Crystals that contain silver and their density and mean nearest-neighbour distance

The table lists the density and mean nearest-neighbour distance of 12 crystals that contain silver, calculated with PBEsol in Quantum ESPRESSO 7.5.

```
crystal                density (g/cm³)  mean nearest-neighbour distance (Å)
InAg (P4/mmm)                    9.489                               3.0015
Mg4TlAg3 (Im-3m)                 6.872                               2.9056
MgAg (R-3m)                      6.059                               2.8782
Ag2Te (I4/mmm)                   7.964                               2.8602
InAg2 (P6_3/mmc)                 9.943                               2.7704
Ag3W (Fm-3m)                    12.969                               2.7633
AgAuRh2 (P2/m)                  14.074                               2.7584
Cu3Ag3Sn2 (Pm)                   9.716                               2.7384
AgAuHg2Te2I2 (Pmc2_1)            7.745                               2.7210
TiAlCoAg (P4mm)                  7.159                               2.5464
AgO (I4_1/a)                     7.770                               2.0516
AgHS (Pmc2_1)                    4.739                               1.7354
```

The largest mean nearest-neighbour distance in the table belongs to InAg, at 3.0015 Å, and the smallest mean nearest-neighbour distance to AgHS, at 1.7354 Å. The data give no clear sign that the mean nearest-neighbour distance depends on the density. AgAuHg2Te2I2 and AgO match closely in density (7.745 g/cm³, 7.770 g/cm³) but not in mean nearest-neighbour distance (2.7210 Å, 2.0516 Å).